# Results for crystals of space group I-4m2: transverse speed of sound and elastic constant C33

Below are 20 crystals of space group I-4m2 with their transverse speed of sound and elastic constant C33. The values come from calculations with PBEsol, run in VASP.

```
crystal     transverse speed of sound (km/s)  C33 (GPa)
In2CuAsTe2                               1.9         72
MgZn2Se2S                                2.3         85
B3PN2                                    8.7        568
AlGa2Sb3                                 2.4         81
Cd5TeSe4                                 1.6         60
MgScSe2I                                 1.8         90
Zn3Hg2Te5                                1.7         63
Zn3Te2S                                  2.2         78
In2BSb2P                                 2.3        106
Hg3Te2S                                  1.3         55
BaMgAl3                                  3.3         88
Mg2Cd3TeS4                               2.0         59
Al2GaAsN2                                3.6        176
Al2GaAs3                                 3.1        108
AlGa2PN2                                 4.1        177
Mg3Hg2S5                                 2.0         66
TaVO4                                    2.8        153
HfNiRuSi2                                3.2        354
Mg4CdSe3S2                               2.2         61
CuAg2Sn                                  1.6        128
```

The transverse speed of sound and the elastic constant C33 tend to go together. A higher transverse speed of sound usually comes with a higher elastic constant C33. One exception is Zn3Te2S against CuAg2Sn. Zn3Te2S has the higher transverse speed of sound (2.2 km/s against 1.6 km/s), but its elastic constant C33 is lower: 78 GPa against 128 GPa.